**Crystals of space group I-4m2: Debye temperature and elastic constant C44**

The table lists the Debye temperature and elastic constant C44 of 14 crystals of space group I-4m2. All values were calculated with MACE-MPA-0 in MACE.

```
crystal     elastic Debye temperature (K)  C44 (GPa)
Ga3AsP2                             366.1         52
GdYSi4                              329.3         40
ZrNiPtSi2                           390.7         83
Ga2InAs2P                           285.2         42
Cd5Te4Se                            151.5         18
Zn4CdS5                             307.2         39
CaZn2O3                             341.0         33
Si3GeSn2                            289.4         35
HfTiSiGeO8                          526.8         71
YTaSiGeO8                           507.4         52
CeGd2O3                             232.2         28
In5SbAs4                            201.4         28
HfGe2SnO8                           490.1         67
ZrHfSiSnO8                          455.2         39
```

There is a tendency for Debye temperature and elastic constant C44 to move in the same direction. Crystals with a higher Debye temperature mostly show a higher elastic constant C44. The trend does not hold for CaZn2O3 and Ga2InAs2P. CaZn2O3 has a higher Debye temperature than Ga2InAs2P (341.0 K and 285.2 K). Its elastic constant C44 of 33 GPa is still lower than the 42 GPa of Ga2InAs2P. Splitting the table helps here. The 3 crystals that contain hafnium average 490.7 K in Debye temperature, and the rest average 309.2 K.